### Computed volume per atom and density of states near the Fermi level of selected crystals of three elements

The table lists the volume per atom and density of states near the Fermi level of 13 crystals of three elements, calculated with PBEsol in GPAW 26.7.0.

```
crystal            volume per atom (Å³)  DOS within 0.2 eV of the Fermi level (states/eV per atom)
In4CuAu (I422)                   20.386                                                        0.4
TiNbAl6 (Cmmm)                   15.660                                                        0.3
TiGaNi2 (Heusler)                12.323                                                        0.8
RuBiO3 (R3m)                     12.553                                                        0.6
Zr6FeTe2 (P-62m)                 20.403                                                        0.8
BaZn2Sn2 (P4/nmm)                24.698                                                        0.3
MnAgBr2 (R3m)                    24.441                                                        0.5
LiAl2Pd (Heusler)                13.919                                                        0.2
CrFeB8 (P2/m)                     7.168                                                        0.2
Y2PCl3 (P4/mmm)                  25.989                                                        0.2
WMoN2 (P6_3/mmc)                  9.878                                                        0.4
InCuSn2 (Pmma)                   23.297                                                        0.4
Al2GaAs3 (Immm)                  18.427                                                        0.5
```

No clear relation between the volume per atom and the density of states near the Fermi level can be seen in this table. The largest volume per atom in the table is that of Y2PCl3, 25.989 Å³, and the smallest is that of CrFeB8, 7.168 Å³. The volume per atom of In4CuAu is 20.386 Å³ and that of Zr6FeTe2 is 20.403 Å³, almost equal. Their densities of states near the Fermi level differ clearly, 0.4 states/eV per atom against 0.8 states/eV per atom.